# Computed maximum atomic spin moment and gap between filled and empty levels of selected point defects in crystals that contain silicon

The following table summarises the maximum atomic spin moment and gap between filled and empty levels of 10 point defects in crystals that contain silicon, each calculated with LAK as implemented in VASP. We did not relax the structures again. They had already been relaxed with PBEsol.

<table>
<tr><th>crystal</th><th>crystal structure</th><th>defect</th><th>max. spin moment of an atom (μB)</th><th>gap between filled and empty levels (eV)</th></tr>
<tr><td>Si2GeN4</td><td>Cc</td><td>B-doped, cell of 28 atoms</td><td>0.108</td><td>0.000</td></tr>
<tr><td>SiO2</td><td>P2_1</td><td>Sb-doped, cell of 36 atoms</td><td>0.228</td><td>1.550</td></tr>
<tr><td>Mg2SiGeO6</td><td>R3</td><td>Mg vacancy (site 1 of 2), cell of 39 atoms</td><td>0.306</td><td>0.017</td></tr>
<tr><td>Si3N4</td><td>I-43d</td><td>N vacancy, cell of 27 atoms</td><td>0.109</td><td>0.000</td></tr>
<tr><td>Hf2SiSnO8</td><td>I-4m2</td><td>Y-doped, cell of 24 atoms</td><td>0.082</td><td>0.000</td></tr>
<tr><td>Ba2SiO4</td><td>Pnma</td><td>La-doped, cell of 28 atoms</td><td>0.430</td><td>0.674</td></tr>
<tr><td>Si2N2O</td><td>Cmc2_1</td><td>Ga-doped, cell of 30 atoms</td><td>0.128</td><td>0.000</td></tr>
<tr><td>VCoNiSi3</td><td>R3m</td><td>Co-on-Si antisite (next to 3 Co and 1 Ni), cell of 24 atoms</td><td>1.765</td><td>0.323</td></tr>
<tr><td>Si3Ge3N8</td><td>C2</td><td>C-doped, cell of 28 atoms</td><td>0.403</td><td>1.927</td></tr>
<tr><td>NbSi2BiO8</td><td>I-4m2</td><td>P-doped, cell of 36 atoms</td><td>0.331</td><td>0.605</td></tr>
</table>

Looking down the table, one sees that the maximum atomic spin moment mostly follows the gap between filled and empty levels: crystals with a larger gap between filled and empty levels usually have a larger maximum atomic spin moment. The trend does not hold for Sb-doped SiO2 and the Co-on-Si antisite in VCoNiSi3. Although Sb-doped SiO2 has the larger gap between filled and empty levels of the two (1.550 eV against 0.323 eV), its maximum atomic spin moment is smaller than that of the Co-on-Si antisite in VCoNiSi3 (0.228 μB against 1.765 μB).